I ran PBE+D3(BJ) calculations in CP2K for 9 crystals of space group I-4 that contain selenium, and the table collects their volume per atom and density. The mean atomic mass needs no calculation and follows directly from each formula.

| crystal | mean atomic mass (u) | volume per atom (Å³) | density (g/cm³) |
|---|---|---|---|
| Li2CdSiSe4 | 58.78 | 23.7 | 4.12 |
| GeSnSe4 | 84.54 | 28.4 | 4.95 |
| InCuGeSe4 | 80.98 | 25.2 | 5.34 |
| CdCu2SiSe4 | 72.93 | 22.5 | 5.39 |
| CdAg2SiSe4 | 84.01 | 25.5 | 5.47 |
| Cu2ZnSnSe4 | 78.38 | 23.3 | 5.60 |
| CdAg2GeSe4 | 89.58 | 26.3 | 5.65 |
| Ag2SnPbSe4 | 107.19 | 30.6 | 5.82 |
| CdAu2SiSe4 | 106.29 | 25.2 | 7.00 |

The highest density in the table belongs to CdAu2SiSe4 (7.00 g/cm³), the lowest to Li2CdSiSe4 (4.12 g/cm³). Sorting by density puts the crystals roughly, but not exactly, in order of rising mean atomic mass. One case against the trend: for Cu2ZnSnSe4 the density is 5.60 g/cm³ and the mean atomic mass is 78.38 u, for GeSnSe4 the density is 4.95 g/cm³ and the mean atomic mass is 84.54 u. The higher density here comes with the lower mean atomic mass. Although the atoms of GeSnSe4 are heavier than those of Cu2ZnSnSe4, GeSnSe4 has the lower density, because its volume per atom is larger (28.4 Å³ against 23.3 Å³). Since density is mean atomic mass divided by volume per atom, this fully accounts for it. Down the group, the density rises each time: CdCu2SiSe4 5.39 g/cm³, CdAg2SiSe4 5.47 g/cm³, CdAu2SiSe4 7.00 g/cm³.